We calculated the distance to the site's neighbours and substitution energy for 9 indium-doped crystals and collected the results in the table below. The method was SevenNet-0, and the program was SevenNet 0.13.0.

| crystal | crystal structure | defect | mean distance to neighbours (Å) | substitution energy (eV) |
|---|---|---|---|---|
| MgZn2CdS4 | R3m | In-doped, cell of 32 atoms | 2.525 | 0.41 |
| Tl | hcp | In-doped, −1% biaxial strain in the (0001) plane, cell of 36 atoms | 3.484 | 0.04 |
| TiAl6W | C2/m | In-doped, cell of 24 atoms | 2.880 | 1.08 |
| Si3GeSnC3 | P3m1 | In-doped, cell of 32 atoms | 2.864 | 0.23 |
| SiGe | zinc blende | In-doped, cell of 32 atoms | 2.577 | 0.42 |
| MgZn3Cd2O6 | Cm | In-doped, cell of 36 atoms | 2.096 | -0.78 |
| NiSi2 | fluorite | In-doped, cell of 24 atoms | 2.476 | 0.57 |
| Sr3CrN3 | P6_3/m | In-doped, cell of 28 atoms | 2.162 | 2.67 |
| ZrN | rock salt | In-doped, cell of 32 atoms | 2.362 | 4.96 |

The highest substitution energy in the table belonged to In-doped ZrN, with 4.96 eV, and the lowest to In-doped MgZn3Cd2O6, with -0.78 eV. We looked for a trend between the distance to the site's neighbours and the substitution energy and did not find one in this table.